Using VASP with PBEsol, heat capacity at 300 K and density were calculated for 6 crystals with the half-Heusler structure that contain phosphorus. The table gives the results.

| crystal | isobaric heat capacity at 300 K (J/(K·mol of atoms)) | density (g/cm³) |
|---|---|---|
| LiHgP | 23.5 | 7.110 |
| MgNiP | 23.4 | 4.434 |
| LiCdP | 23.0 | 4.522 |
| ZrCoP | 22.3 | 6.708 |
| LiZnP | 22.0 | 3.751 |
| LiMgP | 21.8 | 1.944 |

The heat capacity at 300 K ranges from 21.8 J/(K·mol of atoms) for LiMgP to 23.5 J/(K·mol of atoms) for LiHgP. Broadly, where the heat capacity at 300 K is higher, the density is higher too. Compare MgNiP with ZrCoP. The heat capacity at 300 K of MgNiP is 23.4 J/(K·mol of atoms), that of ZrCoP 22.3 J/(K·mol of atoms), and yet the density of MgNiP (4.434 g/cm³) is lower than that of ZrCoP (6.708 g/cm³). Each step down the group increases the heat capacity at 300 K, as the series shows: LiZnP 22.0 J/(K·mol of atoms), LiCdP 23.0 J/(K·mol of atoms), LiHgP 23.5 J/(K·mol of atoms).